# Computed minimum optical phonon frequency, refractive index and lattice parameter b in a set of crystals of space group P2/m that contain oxygen

Listed here are 11 crystals of space group P2/m that contain oxygen together with their minimum optical phonon frequency, refractive index and lattice parameter b. The values were computed with PBEsol in VASP.

| crystal | min. optical phonon at Γ (cm⁻¹) | long-wavelength refractive index | b (Å) |
|---|---|---|---|
| Nb2O5 | -191.93 | 2.537 | 3.85 |
| Hf2TiGeO8 | -144.82 | 2.329 | 3.07 |
| Mg4TiSnO8 | -99.73 | 1.999 | 3.01 |
| ScAlCu2O4 | 56.09 | 2.451 | 3.03 |
| AlGaCu2O4 | 82.95 | 2.403 | 2.91 |
| Hf2SiGeO8 | 95.24 | 2.119 | 3.00 |
| Mg4HfSnO8 | 96.43 | 1.905 | 3.08 |
| Mg4ZrSnO8 | 100.30 | 1.925 | 3.09 |
| SiGe2SnO8 | 142.47 | 2.063 | 2.92 |
| Si3SnO8 | 172.82 | 1.944 | 2.82 |
| Si3GeO8 | 197.42 | 1.914 | 2.73 |

As a tendency, the crystals whose refractive index is higher show a lower minimum optical phonon frequency. Si3SnO8 and Mg4HfSnO8 do not follow the tendency. The refractive index is 1.944 for Si3SnO8 and 1.905 for Mg4HfSnO8, so higher for Si3SnO8, while the minimum optical phonon frequency of Si3SnO8 (172.82 cm⁻¹) is higher than that of Mg4HfSnO8 (96.43 cm⁻¹). Among these crystals the refractive index is highest for Nb2O5 (2.537) and lowest for Mg4HfSnO8 (1.905). The refractive index drops at each step of the series Mg4TiSnO8 1.999, Mg4ZrSnO8 1.925, Mg4HfSnO8 1.905, in which one element descends its group. Averaged over the 5 crystals that contain tin, the refractive index is 1.967, against 2.292 for the remaining crystals. In the phonon data tabulated below, imaginary frequencies appear with a negative sign. A structure with such a frequency is not stable in this form.